This table brings together 11 crystals that contain phosphorus and their volume per atom and density. The numbers come from GFN1-xTB calculations run in tblite 0.8.0. Unlike the other columns, the mean atomic mass needs no calculation: it comes straight from the formula. Calculations of this kind do not tell us whether all of these crystals can actually be made. Some of them exist only on paper.

| crystal | volume per atom (Å³) | mean atomic mass (u) | density (g/cm³) |
|---|---|---|---|
| Al7BP8 (R3m) | 20.32 | 28.0 | 2.3 |
| GaAlP2 (Pmc2_1) | 21.92 | 39.7 | 3.0 |
| B8PN7 (P3m1) | 6.65 | 13.5 | 3.4 |
| Al3GaAs2P2 (Fmm2) | 21.81 | 45.3 | 3.4 |
| AlGa2InP4 (Amm2) | 22.86 | 50.6 | 3.7 |
| Ga2InP3 (R3) | 23.44 | 57.9 | 4.1 |
| In7As2P5 (Imm2) | 26.98 | 79.2 | 4.9 |
| In2AsP (Ama2) | 27.24 | 83.9 | 5.1 |
| In4SbAs2P (R3m) | 29.12 | 95.2 | 5.4 |
| In4SbAs2P (P3m1) | 29.11 | 95.2 | 5.4 |
| In8As7P (I-42m) | 27.90 | 92.1 | 5.5 |

If you sort the crystals by mean atomic mass, the volume per atom generally climbs along with it, if not at every single step. Al3GaAs2P2 goes against this: its mean atomic mass is higher than that of GaAlP2 (45.3 u against 39.7 u), yet its volume per atom is smaller (21.81 Å³ against 21.92 Å³).

The mean volume per atom is 26.66 Å³ among the 7 crystals that contain indium, compared with 17.68 Å³ among the rest. Looking down the volume per atom column, the largest value belongs to In4SbAs2P (R3m) (29.12 Å³) and the smallest to B8PN7 (6.65 Å³).